# Calculation record: band gap and maximum zone-centre phonon frequency without LO shift of crystals of space group Cmm2 that contain oxygen

This table contains 20 crystals of space group Cmm2 that contain oxygen. For each, the band gap and maximum zone-centre phonon frequency without LO shift were calculated with PBEsol in the unnamed code.

```
crystal      band gap (eV)  max. phonon at Γ, no LO shift (cm⁻¹)
Ba3Ti2SnO9             2.5                                 724.6
ZrHfTi2O8              2.3                                 788.4
Ta2MoO8                1.3                                 952.1
SiGePb2O8              0.0                                 754.5
SiGe2SnO8              1.7                                 832.8
HfSiGe2O8              2.2                                 855.0
Nb2VWO8                0.0                                 736.0
WSiGe2O8               0.0                                 819.3
SiGeSn2O8              1.5                                 810.5
V2MoO8                 0.8                                 969.9
Ba3HfTi2O9             2.2                                 755.9
SiGe2PbO8              0.8                                 805.4
Zr2HfTiO8              2.6                                 781.6
Hf2SiGeO8              2.7                                 835.4
Zr2TiSiO8              2.2                                 811.3
Zr2TiGeO8              2.1                                 785.3
Mg2TaSb3O12            1.9                                 831.3
ZrSiGe2O8              2.2                                 847.3
Mg2Sb3AsO12            1.0                                 776.2
Zr2SiGeO8              2.5                                 823.0
```

Splitting the table gives 5 crystals that contain hafnium, with a mean band gap of 2.4 eV. The other crystals average 1.4 eV. Ordering the crystals by band gap gives no recognisable order in the maximum zone-centre phonon frequency without LO shift.

The band gaps here come from PBEsol, which usually underestimates them compared with measurement.